## Calculated maximum gap near the Fermi level and substitution energy of sulfur-doped crystals

We ran r2SCAN calculations in the unnamed code for 13 sulfur-doped crystals and report their maximum gap near the Fermi level and substitution energy in the following table.

| crystal | crystal structure | defect | max. gap near the Fermi level (eV) | substitution energy (eV) |
|---|---|---|---|---|
| SiO2 | P6_322 | S-doped, cell of 36 atoms | 5.0 | 4.379 |
| SrSiO3 | C2/c | S-doped, cell of 30 atoms | 4.7 | 3.249 |
| BaWO4 | I4_1/a | S-doped, cell of 24 atoms | 3.9 | 3.063 |
| ScAlGa4N6 | Cm | S-doped, cell of 36 atoms | 2.5 | 3.188 |
| ScVO4 | I4_1/amd | S-doped, cell of 36 atoms | 2.3 | 4.105 |
| Sc4In3N7 | C2/m | S-doped, cell of 28 atoms | 1.7 | 1.324 |
| Al5In2As4P3 | R3m | S-doped, cell of 42 atoms | 1.4 | 0.552 |
| NiBr2 | – | S-doped, sheet, cell of 36 atoms | 1.3 | 1.772 |
| YSc5In2N8 | R3m | S-doped, cell of 48 atoms | 1.0 | 0.867 |
| Al3CuP2Se2 | P-4m2 | S-doped, cell of 32 atoms | 0.9 | 0.644 |
| SiB3 | Imma | S-doped, cell of 32 atoms | 0.9 | −0.368 |
| ScInN2 | P4/mmm | S-doped, cell of 32 atoms | 0.6 | 1.117 |
| ZnCu2SiTe4 | I-42m | S-doped, cell of 32 atoms | 0.5 | −0.517 |

As a rule, the substitution energy tends to be higher where the maximum gap near the Fermi level is larger. Compare S-doped Al5In2As4P3 and S-doped ScInN2: S-doped Al5In2As4P3 has a larger maximum gap near the Fermi level, 1.4 eV against 0.6 eV, and still its substitution energy of 0.552 eV is lower than the 1.117 eV of S-doped ScInN2. At the top of the range in maximum gap near the Fermi level sits S-doped SiO2 with 5.0 eV, and at the bottom S-doped ZnCu2SiTe4 with 0.5 eV. If we take only the 4 crystals that contain oxygen, the mean maximum gap near the Fermi level is 4.0 eV, compared with 1.2 eV for the remaining ones.

All defects here are neutral. Their energies refer to atoms exchanged with the pure elements.